The table below lists the electron affinity and band gap of 11 films with (110) faces, calculated with PBE in ABINIT.

| crystal | crystal structure | film | electron affinity (eV) | band gap (eV) |
|---|---|---|---|---|
| BaSrO2(110) | P4/mmm | 8.2 Å | 1.2 | 1.84 |
| LiH(110) | rock salt | 8.5 Å | 1.2 | 3.22 |
| KI(110) | CsCl type | 9.2 Å | 2.0 | 2.97 |
| SiC(110) | zinc blende | 6.2 Å, H-capped | 2.7 | 2.46 |
| MgO(110) | rock salt | 7.5 Å | 2.8 | 1.89 |
| PbS(110) | rock salt | 4.2 Å | 3.0 | 1.78 |
| Si(110) | diamond | 5.8 Å, H-capped | 3.4 | 1.51 |
| Ba2Te3(110) | I4_1md | 7.0 Å | 3.4 | 0.72 |
| SnS(110) | Pnma | 7.6 Å | 4.1 | 1.10 |
| SnS2(110) | I-42d | 6.5 Å | 5.0 | 1.60 |
| BP(110) | zinc blende | 9.6 Å | 5.1 | 0.51 |

The largest band gap in the table belonged to LiH(110), at 3.22 eV, and the smallest to BP(110), at 0.51 eV. Crystals with a larger electron affinity generally had a smaller band gap. The trend did not hold for SnS2(110) compared with Ba2Te3(110). Although SnS2(110) had the larger electron affinity (5.0 eV versus 3.4 eV), its band gap (1.60 eV) was larger than that of Ba2Te3(110) (0.72 eV). A pair with almost equal electron affinity but distinct band gap was SnS2(110) and BP(110): 5.0 eV and 5.1 eV, against 1.60 eV and 0.51 eV.